The table below gives the gap between filled and empty levels and substitution energy of 6 zirconium-doped crystals that contain sulfur, all calculated with r2SCAN in VASP.

```
crystal     crystal structure                      defect  gap between filled and empty levels (eV)  substitution energy (eV)
HfTiS4                   Cmmm  Zr-doped, cell of 24 atoms                                      0.19                     0.080
In5AgSe4S4              P-42m  Zr-doped, cell of 28 atoms                                      0.00                    -1.091
Cu2ZnSnS4               I-42m  Zr-doped, cell of 32 atoms                                      0.00                    -0.484
Y4As2S3                 P-6m2  Zr-doped, cell of 27 atoms                                      0.00                     1.607
Hf2Sn2TeS7                 Cm  Zr-doped, cell of 24 atoms                                      0.25                     0.040
ZnS                  wurtzite  Zr-doped, cell of 36 atoms                                      0.10                     0.999
```

Sorting the crystals by substitution energy leaves the gap between filled and empty levels without any clear pattern.

Defect energies are given for neutral defects, with atoms exchanged with the pure elements.